This table gives energy above the bulk and mean nearest-neighbour distance for 14 sheets that contain selenium. The values are not measured. They were calculated with PBE+D3(BJ), using VASP.

```
crystal                form  energy above the bulk (J/m²)  mean nearest-neighbour distance (Å)
W2MoSe2S4          2 layers                         0.576                               2.4321
ZrTiSe2S2          2 layers                         0.503                               2.4968
ZrPtTeSe3      single layer                         0.450                               2.5864
TaInSe2S2          3 layers                         0.401                               2.5232
Mo2Te3Se           2 layers                         0.575                               2.6573
Bi2Sb2TeSe3S2  single layer                         0.398                               2.8129
TiSn2Se3S3         3 layers                         0.387                               2.5304
Sn5Se3S7       single layer                         0.337                               2.6062
Sn3Se2S4           2 layers                         0.334                               2.6143
In3Se2S            2 layers                         0.302                               2.5989
InAuSe2        single layer                         0.366                               2.5814
In6Se5S            2 layers                         0.305                               2.6211
Hf4Te3Se4S         2 layers                         0.445                               2.6716
Bi2SbAsTe5Se   single layer                         0.460                               2.9436
```

The highest energy above the bulk in the table belongs to W2MoSe2S4 (0.576 J/m²), and the lowest to In3Se2S (0.302 J/m²). In this table, the energy above the bulk and the mean nearest-neighbour distance show no clear relation.